**Band gap on the k-point mesh and net spin moment per atom of crystals of space group C2/m from calculation**

We calculated the band gap on the k-point mesh and net spin moment per atom of 10 crystals of space group C2/m with PBE+U in VASP, and the table collects the results. A gap below 0.1 eV counts as zero. The formula alone fixes the mean atomic mass, so this column is not a calculated result.

```
crystal      mean atomic mass (u)  gap on the k-point mesh (eV)  net moment per atom (μB)
Rb2CoTe2O6                  52.82                           3.1                      0.00
Cs2TiCo3F12                 39.91                           1.7                      0.17
Na3Mn2SbO6                  33.05                           1.4                      0.00
Na2Ti7V2O19                 26.23                           1.2                      0.07
Ba2GdAg5Se6                103.22                           1.0                      0.50
Na3Cr2SbO6                  32.56                           0.9                      0.00
V3GaAg2O8                   40.45                           0.7                      0.29
Li2Mn2BiO6                  38.98                           0.3                      0.64
V3AlCu3O8                   33.23                           0.0                      0.08
CrCuPbO4                    55.25                           0.0                      0.00
```

In this table, the net spin moment per atom and the mean atomic mass show no clear relation. Of the crystals listed, 3 contain sodium. Their mean net spin moment per atom is 0.02 μB, compared with 0.24 μB for the others.